Table of work function, surface energy and density of states near the Fermi level: films with (110) faces that contain molybdenum

For 6 films with (110) faces that contain molybdenum we have calculated the work function, surface energy and density of states near the Fermi level with PBEsol, and the runs were done in CP2K. The results are tabulated below.

```
crystal,crystal structure,film,work function (eV),surface energy (J/m²),DOS within 0.2 eV of the Fermi level (states/eV per atom)
Ta3Co2Mo(110),Fmm2,6.4 Å,4.444,3.21,1.142
WMo2(110),I4/mmm,4.4 Å,4.511,3.18,0.913
MoSiGe(110),I4mm,4.6 Å,4.319,2.07,0.729
WMoSi2Ge2(110),C2/m,6.0 Å,4.960,2.11,0.638
MoC(110),zinc blende,11.5 Å,4.975,2.00,0.530
Mo5As4(110),I4/m,20.3 Å,4.161,1.12,0.513
```

Sorting by surface energy does not bring the work function into any recognisable order here. The largest work function in the table belongs to MoC(110) (4.975 eV), and the smallest to Mo5As4(110) (4.161 eV).